## Band gap and ionisation energy of films with (11-20) faces

For 12 films with (11-20) faces, we compute the band gap and ionisation energy with HSE06@PBE, using GPAW, and collect the results in the table below. The calculations use crystal structures that we relax beforehand with PBE.

| crystal | crystal structure | film | band gap (eV) | ionisation energy (eV) |
|---|---|---|---|---|
| Li2HfF6(11-20) | P-31m | 10.1 Å | 7.04 | 9.4 |
| LaLuO3(11-20) | P3m1 | 5.6 Å | 4.14 | 5.4 |
| Mg2SeS(11-20) | R3m | 8.3 Å | 3.84 | 6.9 |
| AlGaO3(11-20) | R3c | 7.4 Å | 3.80 | 8.4 |
| ZnCd2SeS2(11-20) | P3m1 | 4.1 Å | 3.08 | 6.6 |
| Ga3AlN4(11-20) | P3m1 | 8.0 Å | 3.02 | 6.6 |
| Al2AsP(11-20) | P3m1 | 4.0 Å | 2.86 | 6.3 |
| CsRbH2(11-20) | R-3m | 6.6 Å | 2.73 | 3.6 |
| Cs2O(11-20) | R-3m | 10.6 Å | 1.81 | 3.2 |
| Li2IrReO6(11-20) | R-3 | 5.1 Å | 1.63 | 5.9 |
| HfSiC2(11-20) | R3m | 6.6 Å | 1.57 | 4.2 |
| LiNbS2(11-20) | P6_3/mmc | 8.4 Å | 0.51 | 4.2 |

The band gap and the ionisation energy mostly rise together: a larger band gap usually comes with a higher ionisation energy. The trend breaks for LaLuO3(11-20) and Ga3AlN4(11-20). Although the band gap of LaLuO3(11-20) is larger (4.14 eV, compared with 3.02 eV for Ga3AlN4(11-20)), the ionisation energy of LaLuO3(11-20) is lower (5.4 eV, compared with 6.6 eV). Likewise, Cs2O(11-20) does not follow the tendency when we compare it with LiNbS2(11-20). Its band gap is larger, 1.81 eV against 0.51 eV, but its ionisation energy is lower, 3.2 eV against 4.2 eV. Of all the crystals here, Li2HfF6(11-20) shows the largest band gap, at 7.04 eV, while LiNbS2(11-20) shows the smallest band gap, at 0.51 eV.